The volume per atom and density of states near the Fermi level of crystals of two elements

Calculations with optB88-vdW in SIESTA 5.4.2 give the volume per atom and density of states near the Fermi level for each of the 9 crystals of two elements in the table.

```
crystal           volume per atom (Å³)  DOS within 0.2 eV of the Fermi level (states/eV per atom)
In2O (Pn-3m)                     23.87                                                        0.6
In2Pd (I4/mmm)                   20.86                                                        0.2
ZnSn (I-4m2)                     23.43                                                        0.5
Si3C (Fmm2)                      16.07                                                        0.1
IrGe (Pnma)                      16.34                                                        0.6
HfPd (CsCl type)                 18.22                                                        0.9
TiNi (CsCl type)                 13.51                                                        1.4
TiCl3 (R-3)                      22.59                                                        0.7
MoN (I4/mmm)                     11.83                                                        0.5
```

No crystal in the table has a density of states near the Fermi level above that of TiNi, which is 1.4 states/eV per atom, and none has one below that of Si3C, which is 0.1 states/eV per atom. Sorting the crystals by volume per atom leaves the density of states near the Fermi level without any clear order, so the two appear unrelated in this set.